Calculations with LDA in VASP supply the effective hole mass, effective electron mass and band gap of 9 crystals of space group Cm, and these values make up the table below. Unlike the other columns, the mean atomic mass is not calculated but obtained from the formula of each crystal.

```
crystal,hole mass (mₑ),mean atomic mass (u),electron mass (mₑ),band gap (eV)
Al3GaSbAs3,0.18,62.15,0.276,0.84
AlIn3N4,0.23,53.43,0.085,0.49
MgCu2SiSe3S,0.38,56.06,0.146,1.06
AlGaInAs3,0.10,72.72,0.042,0.58
ZrTi2Pb3O9,0.50,63.50,0.775,1.99
Mg2ZnHg3Te6,0.11,123.45,0.040,0.36
Ti2SnPb3O9,0.58,65.34,1.198,2.19
AlGa2In2As5,0.06,77.07,0.026,0.33
Ta2O5,2.23,63.13,2.434,3.06
```

The band gap is largest for Ta2O5, which reaches 3.06 eV, and smallest for AlGa2In2As5, which has 0.33 eV. On the whole, crystals with a larger effective electron mass also have a larger band gap.

One exception is Al3GaSbAs3. Its effective electron mass of 0.276 mₑ exceeds the 0.146 mₑ of MgCu2SiSe3S, while its band gap, at 0.84 eV, is smaller than that of MgCu2SiSe3S, at 1.06 eV. The mean band gap is 2.41 eV among the 3 crystals that contain oxygen and 0.61 eV among the rest.